**Computed effective hole mass and mean nearest-neighbour distance for crystals that contain selenium**

For this sheet I ran r2SCAN+D3(BJ)-ATM calculations in the unnamed code on 15 crystals that contain selenium. The table gives the resulting effective hole mass and mean nearest-neighbour distance.

```
crystal	hole mass (mₑ)	mean nearest-neighbour distance (Å)
SnSeS (P3m1)	0.703	2.6289
Zr3Se4S2 (C2/m)	0.614	2.6183
MgCd3Se4 (P-43m)	0.334	2.5957
ZrHf3Se3S5 (Cm)	0.305	2.5751
Mg2Zn2CdSe5 (Imm2)	0.478	2.5153
Zn3Al3Sb2AsSe3 (Cm)	0.267	2.4695
MgAg2GeSe4 (I-4)	0.379	2.4640
LaAgSeO (P3m1)	0.258	2.4582
Zn3Al3SbAs2Se3 (Cm)	0.269	2.4453
GaSe (P6_3mc)	0.333	2.4448
NbCu3Se4 (P-43m)	0.623	2.4391
LiGaSe2 (I-42d)	0.485	2.4363
WMoSeS3 (P3m1)	0.768	2.4257
Ga2CuPSeS (C222_1)	0.345	2.3190
SnH20Se2C8Cl4 (P2_1/c)	3.066	1.3335
```

The mean nearest-neighbour distance and the effective hole mass do not appear to be related in any clear way here.